For 14 crystals that contain arsenic, the basal-plane thermal expansion coefficient at 300 K, Grüneisen parameter and elastic constant C13 were calculated with PBEsol, using Quantum ESPRESSO 7.5. The table collects the results.

```
crystal,structure,basal-plane thermal expansion coefficient at 300 K (×10⁻⁶/K),Grüneisen parameter at 300 K,C13 (GPa)
KZnAs,P6_3/mmc,8.24,1.2,9.3
BaLiAs,P-6m2,17.02,1.4,14.1
BaAgAs,P-6m2,12.46,1.6,22.0
BAs,wurtzite,3.79,0.8,28.6
CaCd2As2,P-3m1,12.75,1.5,30.9
CaZn2As2,P-3m1,11.80,1.4,32.4
SrZn2As2,P-3m1,11.82,1.4,32.5
In2AsP,P3m1,4.23,0.6,33.4
B2SbAs,R3m,4.95,0.9,39.2
GaBAs2,R3m,6.56,0.9,42.6
Ga2AsP,P-4m2,5.40,0.7,55.5
Al2AsP,R-3m,15.78,1.8,70.8
TiAs,NiAs type,5.81,1.3,116.5
NiAs,NiAs type,10.38,1.9,116.5
```

The Grüneisen parameter and the basal-plane thermal expansion coefficient at 300 K tend to rise together: a larger Grüneisen parameter usually comes with a larger basal-plane thermal expansion coefficient at 300 K. Compare NiAs with BaLiAs: a larger Grüneisen parameter for NiAs (1.9 against 1.4) comes with a smaller basal-plane thermal expansion coefficient at 300 K (10.38 ×10⁻⁶/K against 17.02 ×10⁻⁶/K). The Grüneisen parameter ranges from 0.6 for In2AsP to 1.9 for NiAs.